### Crystals of space group Pnma that contain oxygen: effective electron masses

We calculated effective electron masses for 13 crystals of space group Pnma that contain oxygen with PBEsol, using VASP, and put the results in the table below. Just to be clear, the mean atomic mass comes from the formula, not from the calculations.

\begin{tabular}{lrr}
\hline
crystal & mean atomic mass (u) & electron mass (mₑ) \\
\hline
CsClO3 & 43.27 & 2.31 \\
CaCo2O4 & 31.71 & 1.48 \\
ZrGeO3 & 42.37 & 1.29 \\
SnTeO4 & 51.72 & 1.07 \\
ZrO2 & 41.07 & 0.74 \\
YHO2 & 30.48 & 0.48 \\
LaInO3 & 60.35 & 0.47 \\
SrGaBO4 & 33.16 & 0.42 \\
Al2SiO5 & 20.26 & 0.42 \\
Mg2SiO4 & 20.10 & 0.41 \\
Li2HIO & 31.56 & 0.40 \\
Al2GeO5 & 25.82 & 0.39 \\
ZnSiO3 & 28.29 & 0.32 \\
\hline
\end{tabular}

CsClO3 has the largest effective electron mass here, 2.31 mₑ. At the other end is ZnSiO3, with 0.32 mₑ. There's a general trend here: the larger the effective electron mass, the higher the mean atomic mass, more or less. CaCo2O4 and LaInO3 don't follow the trend. The effective electron mass of CaCo2O4 is 1.48 mₑ, that of LaInO3 0.47 mₑ, yet CaCo2O4 has the lower mean atomic mass: 31.71 u against 60.35 u. Averaged over the 3 crystals that contain silicon, effective electron mass comes to 0.38 mₑ. For all the others it's 0.91 mₑ.